Below are 12 crystals that contain nitrogen. The minimum direct gaps shown for them are r2SCAN+D3(BJ) results from GPAW 26.7.0. The mean atomic mass is given by the composition. The calculations do not produce it.

```
crystal         minimum direct gap (eV)  mean atomic mass (u)
B2AsN (Cmm2)                       0.64                 27.64
GaBPN (P-6m2)                      0.71                 31.38
Ga3InN4 (P3m1)                     1.08                 47.50
B4PN3 (P-43m)                      2.11                 14.53
Ga3AlN4 (P3m1)                     2.84                 36.52
BSbN2 (R3)                         3.05                 40.15
AlB7N8 (Pmm2)                      3.43                 13.42
Al3BN4 (P-43m)                     4.02                 18.47
AlB6N7 (Fmm2)                      4.20                 13.56
AlB7N8 (Fmm2)                      4.31                 13.42
AlB5N6 (P-62m)                     4.44                 13.76
BN (rock salt)                     6.55                 12.41
```

- Now compare the minimum direct gap with the mean atomic mass. Crystals whose minimum direct gap is larger mostly have a lower mean atomic mass. This is a tendency, not a strict rule.
- Compare BSbN2 with B2AsN. The minimum direct gap is 3.05 eV for BSbN2 and 0.64 eV for B2AsN. The mean atomic mass is 40.15 u for BSbN2 and 27.64 u for B2AsN. So here the trend breaks, since the mean atomic mass of BSbN2 is higher.
- Likewise for AlB5N6 compared with AlB7N8 (Pmm2). The larger minimum direct gap belongs to AlB5N6, with 4.44 eV against 3.43 eV. Its mean atomic mass should then follow the tendency. Instead it is higher, with 13.76 u against 13.42 u for AlB7N8 (Pmm2).
- Take the 3 crystals that contain gallium as one group. Their minimum direct gap averages 1.54 eV. Everything else averages 3.64 eV.
- BN has the largest minimum direct gap here, 6.55 eV. B2AsN has the smallest, 0.64 eV.